# Calculated mean nearest-neighbour distance and surface energy of films with (10-10) faces

The table lists the mean nearest-neighbour distance and surface energy of 13 films with (10-10) faces, calculated with PET-OMAD-S in UPET.

| crystal | crystal structure | film | mean nearest-neighbour distance (Å) | surface energy (J/m²) |
|---|---|---|---|---|
| CdSe(10-10) | wurtzite | 14.9 Å | 2.5970 | 0.302 |
| BaAu5(10-10) | P6/mmm | 12.0 Å | 2.8237 | 1.057 |
| AlSb(10-10) | wurtzite | 11.3 Å | 2.6335 | 0.535 |
| Zn3Se2S(10-10) | P6_3mc | 3.4 Å | 2.3032 | 0.311 |
| ZnSe(10-10) | wurtzite | 10.3 Å | 2.3895 | 0.351 |
| MgZnSe2(10-10) | P6_3mc | 10.8 Å | 2.4285 | 0.457 |
| ZnS(10-10) | wurtzite | 16.7 Å | 2.2860 | 0.464 |
| ZrHf2C3(10-10) | P-3m1 | 8.5 Å | 2.1851 | 3.882 |
| CuAuSn2(10-10) | P-3m1 | 3.7 Å | 2.6267 | 0.663 |
| AuPdSn2(10-10) | P-3m1 | 14.6 Å | 2.7123 | 0.793 |
| CuSn(10-10) | NiAs type | 3.5 Å | 2.5362 | 0.792 |
| CsRbCl2(10-10) | P-3m1 | 8.0 Å | 3.1985 | 0.148 |
| GaSb(10-10) | wurtzite | 3.8 Å | 2.6092 | 0.420 |

The table shows no clear relation between mean nearest-neighbour distance and surface energy.